### Work function, mean nearest-neighbour distance and density of states near the Fermi level of sheets that contain titanium

Here are 7 sheets that contain titanium. For each I give the work function, mean nearest-neighbour distance and density of states near the Fermi level as I calculated them at the PBE level with CP2K.

| crystal | work function (eV) | mean nearest-neighbour distance (Å) | DOS within 0.2 eV of the Fermi level (states/eV per atom) |
|---|---|---|---|
| TiSnSe3S | 5.831 | 2.55 | 0.201 |
| Ti3Se5S | 5.403 | 2.50 | 0.241 |
| TiSnTe4 | 5.214 | 2.83 | 0.449 |
| TiWSe4 | 5.538 | 2.56 | 0.527 |
| TiMoS4 | 6.130 | 2.42 | 0.566 |
| TiMoTe2Se2 | 4.626 | 2.63 | 0.569 |
| TiTa4S10 | 5.981 | 2.46 | 0.655 |

Where the mean nearest-neighbour distance is larger, the work function is mostly smaller. One case that goes against this is TiSnSe3S and Ti3Se5S: TiSnSe3S has the larger mean nearest-neighbour distance of the two (2.55 Å against 2.50 Å), yet its work function of 5.831 eV is larger than the 5.403 eV of Ti3Se5S. For the 4 crystals that contain sulfur I get a mean work function of 5.836 eV, against 5.126 eV for all the others.